The shear modulus and lattice parameter a of 7 crystals with the bcc structure are listed below. They were computed with SIESTA 5.4.2, using PBE.

```
crystal	shear modulus (GPa)	a (Å)
Na	4.4	4.180
Tl	5.7	4.005
Sc	11.5	3.669
Mn	55.1	2.801
Mo	121.2	3.165
Cr	127.0	2.850
W	150.2	3.191
```

- Most crystals with a higher shear modulus have a smaller lattice parameter a. The rule is not strict.
- W does not fit the pattern when set beside Mn. Its shear modulus is higher (150.2 GPa against 55.1 GPa). Its lattice parameter a is larger (3.191 Å against 2.801 Å).
- Of all crystals in the table, W has the highest shear modulus, at 150.2 GPa. The lowest shear modulus belongs to Na, at 4.4 GPa.